The maximum gap near the Fermi level and defect formation energy of point defects in crystals that contain gallium

I ran PBEsol calculations in Quantum ESPRESSO for 18 point defects in crystals that contain gallium, and the table collects the resulting maximum gap near the Fermi level and defect formation energy.

<table>
<tr><th>crystal</th><th>crystal structure</th><th>defect</th><th>max. gap near the Fermi level (eV)</th><th>defect formation energy (eV)</th></tr>
<tr><td>GaAlP2</td><td>P-4m2</td><td>P vacancy, cell of 31 atoms</td><td>0.883</td><td>3.799</td></tr>
<tr><td>Ga2AsP</td><td>R3m</td><td>Li interstitial, cell of 29 atoms</td><td>0.980</td><td>0.409</td></tr>
<tr><td>AlGa2InO6</td><td>R3</td><td>In-on-Ga antisite (site 1 of 2), cell of 40 atoms</td><td>2.566</td><td>1.221</td></tr>
<tr><td>Ga4InN5</td><td>I-4</td><td>He interstitial, cell of 31 atoms</td><td>1.254</td><td>2.052</td></tr>
<tr><td>Sc2GaInO6</td><td>R3</td><td>Ga-on-Sc antisite (site 1 of 2), cell of 40 atoms</td><td>3.057</td><td>4.367</td></tr>
<tr><td>Al2GaB3N6</td><td>P31m</td><td>Ga-on-Al antisite, cell of 36 atoms</td><td>3.833</td><td>1.937</td></tr>
<tr><td>Zn2Al3GaO8</td><td>R-3m</td><td>Ga-on-Zn antisite, cell of 28 atoms</td><td>3.139</td><td>1.534</td></tr>
<tr><td>Al2GaInN4</td><td>Pm</td><td>Ga-on-Al antisite (site 1 of 2), cell of 32 atoms</td><td>1.740</td><td>1.813</td></tr>
<tr><td>MgGa2O4</td><td>spinel</td><td>O interstitial, cell of 29 atoms</td><td>2.399</td><td>2.082</td></tr>
<tr><td>Ga2CS</td><td>R3m</td><td>S-on-C antisite, cell of 28 atoms</td><td>1.135</td><td>−0.803</td></tr>
<tr><td>GaInO3</td><td>R3c</td><td>H interstitial, cell of 41 atoms</td><td>1.641</td><td>1.019</td></tr>
<tr><td>AlGa3As3P</td><td>Pm</td><td>Ga-on-P antisite, cell of 32 atoms</td><td>0.383</td><td>2.463</td></tr>
<tr><td>GaAlN2</td><td>R-3m</td><td>Ga-on-Al antisite, cell of 32 atoms</td><td>1.651</td><td>2.483</td></tr>
<tr><td>GaInN2</td><td>P3m1</td><td>N vacancy (next to 1 Ga and 3 In), +1% biaxial strain in the (0001) plane, cell of 35 atoms</td><td>1.163</td><td>1.641</td></tr>
<tr><td>AlGa4AsP4</td><td>Cm</td><td>As-on-P antisite (site 1 of 4), cell of 30 atoms</td><td>1.369</td><td>0.253</td></tr>
<tr><td>Al4GaAs2P3</td><td>R3m</td><td>P-on-As antisite (next to 1 Al and 3 Ga), cell of 30 atoms</td><td>1.098</td><td>−0.236</td></tr>
<tr><td>AlGa2N3</td><td>I-4m2</td><td>Ga-on-Al antisite, cell of 30 atoms</td><td>2.316</td><td>1.750</td></tr>
<tr><td>AlGaO3</td><td>Cm</td><td>Al-on-Ga antisite (6-fold site), cell of 30 atoms</td><td>3.267</td><td>−2.938</td></tr>
</table>

I looked for a link between the maximum gap near the Fermi level and the defect formation energy in these crystals and did not find a clear one. The largest maximum gap near the Fermi level in the table belongs to the Ga-on-Al antisite in Al2GaB3N6, at 3.833 eV, and the smallest to the Ga-on-P antisite in AlGa3As3P, at 0.383 eV. On average, the maximum gap near the Fermi level is 0.943 eV for the 5 crystals that contain phosphorus and 2.243 eV for the rest. I treat the defects as neutral and quote their energies for atoms exchanged with the pure elements.